The following values of the minimum direct gaps refer to 18 crystals that contain sulfur and were obtained from G0W0@PBE calculations performed with VASP. Relaxation of the crystal structures had been carried out beforehand with PBEsol. No calculation enters the mean atomic mass, which is determined by the formula of each crystal.

```
crystal            minimum direct gap (eV)  mean atomic mass (u)
Pb3SeS2 (P-3m1)                      0.626                127.45
HfTiS4 (P-4m2)                       1.058                 59.10
HgPbS2 (P-4m2)                       1.514                117.98
MgHgS2 (P3m1)                        1.540                 72.25
CuSbS2O8 (Pm)                        1.571                 31.45
CdSiCS (P3m1)                        1.681                 46.14
YAgSO (Pmm2)                         1.872                 61.21
Al4TeSeS2 (Pm)                       2.516                 47.33
WSO6 (P4mm)                          2.605                 38.99
Ga2SeS (Pmn2_1)                      2.668                 62.62
Mg4TeS3 (P3m1)                       2.769                 40.12
MgZn3Se2S2 (P3m1)                    2.913                 55.31
Ba2MgSO6 (Fm-3m)                     3.457                 42.70
ZnS (wurtzite)                       3.461                 48.72
Mg2SeS (P4/mmm)                      3.596                 39.91
LiScS2 (R-3m)                        4.213                 29.00
MgS (wurtzite)                       5.131                 28.18
BeSO4 (I-4)                         10.503                 17.51
```

A tendency can be seen for the mean atomic mass to be lower in those crystals whose minimum direct gap is larger. An exception is MgZn3Se2S2 compared with CuSbS2O8: its minimum direct gap is larger, 2.913 eV against 1.571 eV, yet its mean atomic mass, 55.31 u, is higher than the 31.45 u of CuSbS2O8. ZnS is a further exception when compared with WSO6. Its minimum direct gap is larger (3.461 eV, compared with 2.605 eV for WSO6), whereas its mean atomic mass is higher (48.72 u, compared with 38.99 u). A similar minimum direct gap does not imply a similar mean atomic mass: HgPbS2 and MgHgS2, at 1.514 eV and 1.540 eV, have mean atomic mass values of 117.98 u and 72.25 u. At the upper end of the minimum direct gap values stands BeSO4, with 10.503 eV. At the lower end stands Pb3SeS2, with 0.626 eV.